**Data brief: degree of spin polarisation near the Fermi level and net spin moment per atom of crystals of four elements**

Below are 14 crystals of four elements with their degree of spin polarisation near the Fermi level and net spin moment per atom. All values were calculated with PBEsol using GPAW. The crystal structures had been relaxed beforehand with PBE.

```
crystal,degree of spin polarisation (%),net moment per atom (μB)
Cs2NaMnF6 (Fm-3m),100,0.40
K2RuBr3Cl3 (R3m),100,0.22
La2AlNiO6 (R-3),100,0.10
YScTi2O6 (P3m1),85,0.19
NbMn2AlS6 (R3),76,0.60
Sr2NbRuO6 (I4/m),70,0.09
Rb2MnAuCl6 (P-3m1),69,0.41
VSiSnC (P3m1),48,0.78
MnFe4Ni3Pt2 (Pm),39,1.70
FeRuSb2O6 (C2/m),35,0.46
RbAlCuN2 (P-4m2),17,0.07
Sc3V3Tl2C2 (P-4m2),10,0.28
Ba2RuPbO6 (C2/m),8,0.15
Al3CoPtRu (P4mm),5,0.03
```

No clear link between the degree of spin polarisation near the Fermi level and the net spin moment per atom appears in these data.